Calculated band gap and maximum zone-centre phonon frequency without LO shift of crystals of two elements

This section collects the band gap and maximum zone-centre phonon frequency without LO shift of 10 crystals of two elements. Every value was obtained from PBE+D3(BJ)-ATM calculations carried out in the unnamed code.

```
crystal,band gap (eV),"max. phonon at Γ, no LO shift (cm⁻¹)"
AlAu2 (I4/mmm),0.00,200
Sb2O3 (P-3m1),0.41,435
As2O3 (P-3m1),0.82,475
GaN (zinc blende),1.65,530
TiN (rock salt),0.00,531
GaN (P6_3/mmc),1.34,647
AlN (zinc blende),3.32,653
AlN (wurtzite),4.19,720
TiO2 (P4_2/mnm),1.87,790
GeO2 (rutile),1.38,805
```

At 805 cm⁻¹, the maximum zone-centre phonon frequency without LO shift of GeO2 is highest among these crystals, and at 200 cm⁻¹, that of AlAu2 is lowest. In these crystals, a higher maximum zone-centre phonon frequency without LO shift generally goes along with a larger band gap.

A counterexample is provided by GeO2, whose maximum zone-centre phonon frequency without LO shift of 805 cm⁻¹ is higher than the 653 cm⁻¹ of AlN (zinc blende), while its band gap of 1.38 eV is smaller than that of AlN (zinc blende), which is 3.32 eV. Although the maximum zone-centre phonon frequency without LO shift of GaN (P6_3/mmc) (647 cm⁻¹) is close to that of AlN (zinc blende) (653 cm⁻¹), the band gap is 1.34 eV for the one and 3.32 eV for the other.

With PBE+D3(BJ)-ATM, calculated band gaps tend to come out smaller than measured band gaps.